Calculated minimum direct gap and lattice parameter b for crystals of space group P2

The table lists the minimum direct gap and lattice parameter b of 7 crystals of space group P2, calculated with LAK in VASP 6.6.1.

```
crystal    minimum direct gap (eV)   b (Å)
TaNbIn2O8                      4.0  5.8634
NbIn2SbO8                      3.2  5.8311
NbVIn2O8                       2.5  5.7958
GeSn3O8                        2.2  5.6698
Ti3GeO8                        2.9  5.4999
SnSiO4                         2.9  5.2573
Si3GeO8                        5.2  5.1292
```

Here the minimum direct gap and the lattice parameter b do not vary together in any recognizable way. The minimum direct gap ranges from 2.2 eV for GeSn3O8 to 5.2 eV for Si3GeO8.